Table of work function and net spin moment per atom for films with (110) faces

These are calculated values, not measured ones: work function and net spin moment per atom for 9 films with (110) faces, computed with PBE using GPAW 26.7.0.

```json
[
  {"crystal": "MnO(110)", "crystal structure": "–", "film": "9 Å, Mn at the surface", "work function (eV)": 3.46, "net moment per atom (μB)": 2.368},
  {"crystal": "Fe2CoAg(110)", "crystal structure": "Pmmm", "film": "6.4 Å", "work function (eV)": 4.69, "net moment per atom (μB)": 1.845},
  {"crystal": "MnGaCo2(110)", "crystal structure": "Heusler", "film": "4.0 Å", "work function (eV)": 4.34, "net moment per atom (μB)": 1.571},
  {"crystal": "MnNiAs(110)", "crystal structure": "half-Heusler", "film": "10.0 Å", "work function (eV)": 4.44, "net moment per atom (μB)": 1.333},
  {"crystal": "Co2RhRu(110)", "crystal structure": "P4/mmm", "film": "7.4 Å", "work function (eV)": 4.83, "net moment per atom (μB)": 0.798},
  {"crystal": "Co3NiB2(110)", "crystal structure": "Fmm2", "film": "3.6 Å", "work function (eV)": 4.56, "net moment per atom (μB)": 0.627},
  {"crystal": "CoNiSi(110)", "crystal structure": "half-Heusler", "film": "5.7 Å", "work function (eV)": 4.71, "net moment per atom (μB)": 0.533},
  {"crystal": "Al2CoPtRu2(110)", "crystal structure": "P4mm", "film": "6.2 Å", "work function (eV)": 4.84, "net moment per atom (μB)": 0.470},
  {"crystal": "V3Al2Fe5(110)", "crystal structure": "–", "film": "10 Å, Al at the surface", "work function (eV)": 4.69, "net moment per atom (μB)": 0.200}
]
```

The net spin moment per atom and the work function tend to move in opposite directions in this table. The trend breaks for Co2RhRu(110) and V3Al2Fe5(110). Although Co2RhRu(110) has the larger net spin moment per atom of the two (0.798 μB and 0.200 μB), its work function is larger, at 4.83 eV against 4.69 eV. The same happens with Fe2CoAg(110) and MnNiAs(110). Although Fe2CoAg(110) has the larger net spin moment per atom, 1.845 μB against 1.333 μB, its work function of 4.69 eV is larger than that of MnNiAs(110), which is 4.44 eV.